Crystals that contain cobalt: degree of spin polarisation near the Fermi level and maximum atomic spin moment

We consider here 8 crystals that contain cobalt, whose degree of spin polarisation near the Fermi level and maximum atomic spin moment were computed with r2SCAN in GPAW 26.7.0 and are listed in the table that follows. The geometries used here are those obtained from an earlier relaxation with PBEsol.

```
crystal       structure  degree of spin polarisation (%)  max. spin moment of an atom (μB)
HfCoNiSi2         I-4m2                                4                              0.83
ZnCo            WC type                               63                              1.83
Co2Cu         CdI2 type                               49                              1.87
Co2NCl             P3m1                                6                              1.89
Co2BrN             P3m1                               64                              1.93
Co2Ni3PdRu2        Pmm2                               32                              2.04
CoPt3        Cu3Au type                               17                              2.21
CrFeCoCu          F-43m                               24                              3.03
```

The extremes of degree of spin polarisation near the Fermi level are found in Co2BrN (64 %) and HfCoNiSi2 (4 %). One looks in vain here for a systematic link between the degree of spin polarisation near the Fermi level and the maximum atomic spin moment. The calculations leave open whether every crystal considered here can be produced, and certain of them are known only as hypothetical structures.